Crystals that contain zirconium: formation energies

Below are the formation energies of 12 crystals that contain zirconium. The calculations used rev-vdW-DF2 as implemented in VASP. The mean atomic mass is not a calculated result. It follows directly from the formula.

| crystal | structure | formation energy (eV/atom) | mean atomic mass (u) |
|---|---|---|---|
| Zr3MoTe4Se4 | P3m1 | -0.8116 | 100 |
| ZrHf3S8 | R-3m | -1.7158 | 74 |
| Zr2SnTe6 | P-3m1 | -0.6187 | 119 |
| ZrHfSn2Se4S4 | P3m1 | -1.0080 | 79 |
| ZrSe3 | P2_1/m | -1.0930 | 82 |
| ZrHfSeS3 | P3m1 | -1.6251 | 74 |
| ZrSn2Se4S2 | P3m1 | -0.7344 | 79 |
| Zr2PtS6 | P-31m | -1.2111 | 63 |
| Zr4C3N | Pm-3m | -1.2689 | 52 |
| ZrHf2Te3Se2S | Cm | -1.1463 | 113 |
| ZrSn3Se8 | P-3m1 | -0.5476 | 90 |
| ZrPdSe4 | P2/m | -0.7418 | 86 |

ZrSn3Se8 has the highest formation energy in the table, -0.5476 eV/atom, and ZrHf3S8 has the lowest formation energy, -1.7158 eV/atom. There is a tendency for the mean atomic mass to be higher when the formation energy is higher. ZrSn2Se4S2 and ZrHf2Te3Se2S go against this tendency. ZrSn2Se4S2 has the higher formation energy (-0.7344 eV/atom against -1.1463 eV/atom), yet its mean atomic mass is lower: 79 u against 113 u. Averaged over the 4 crystals that contain hafnium, the formation energy is -1.3738 eV/atom. For the rest it is -0.8784 eV/atom.